The table lists the elastic constant C33 and formation energy of 6 crystals that contain oxygen, calculated with r2SCAN in the unnamed code.

| crystal | structure | C33 (GPa) | formation energy (eV/atom) |
|---|---|---|---|
| Rb2KTaNb2O9 | P3m1 | 230.93 | -2.7683 |
| HfSnO4 | P-42_1m | 434.61 | -2.7864 |
| HfCdO3 | R3c | 229.82 | -2.7643 |
| LaTaSi2O8 | I-4m2 | 469.66 | -3.0794 |
| Li2ScInO4 | I-4m2 | 94.20 | -2.5825 |
| Ba2Fe2H2Se2O | I4/mmm | 64.95 | -1.1223 |

The highest formation energy belongs to Ba2Fe2H2Se2O with -1.1223 eV/atom, the lowest formation energy to LaTaSi2O8 with -3.0794 eV/atom. Sorting the table by elastic constant C33 and by formation energy gives two sequences of crystals that are exact mirror images.

These results do not establish that all of the crystals can be synthesized, and some exist only as calculated structures.